Listed below are 15 point defects in crystals that contain cobalt. For each, the distance to the site's neighbours and change in volume per atom were calculated with r2SCAN, using the unnamed code.

| crystal | crystal structure | defect | mean distance to neighbours (Å) | change in volume (%) |
|---|---|---|---|---|
| CoSn2 | I4/mcm | 25% Sb | 3.15 | 0.836 |
| CoTe2 | Pnnm | Cd-doped, cell of 24 atoms | 2.87 | 5.361 |
| In2CoAu2 | P3m1 | Ga-doped, cell of 30 atoms | 2.85 | 1.077 |
| CoBi3 | Pnma | 4.17% In | 2.76 | −1.645 |
| Co3IrSi4 | R3 | 25% Ge | 2.62 | 2.903 |
| Cr3Co3Ir2 | P-6m2 | Mo-doped, cell of 24 atoms | 2.59 | 2.185 |
| MnCo2Ge | Heusler | Ga-doped, cell of 32 atoms | 2.48 | −0.106 |
| Co2Ni2Si7Ge | Fmm2 | In-doped, cell of 24 atoms | 2.48 | 3.443 |
| Ti4Co4SbAs3 | P-43m | Nb-doped, cell of 24 atoms | 2.46 | 0.770 |
| Ti4Co7Ge6 | Im-3m | 14.3% Ru | 2.45 | 2.371 |
| Co3NiSi8 | Pmmm | Ga-doped, cell of 24 atoms | 2.38 | 1.132 |
| CoS | NiAs type | Fe-doped, cell of 36 atoms | 2.38 | −0.081 |
| CoNi4Si10 | Immm | 12.5% Cu | 2.38 | 1.426 |
| ThCoSi3 | I4mm | Ga-doped, cell of 25 atoms | 2.37 | 0.752 |
| Co2B | I4/mcm | P-doped, cell of 24 atoms | 2.20 | 2.851 |

The largest value of the change in volume per atom is 5.361 %, for Cd-doped CoTe2. The smallest is −1.645 %, for CoBi3 with 4.17% In. In this table, the change in volume per atom does not follow the distance to the site's neighbours in any clear way.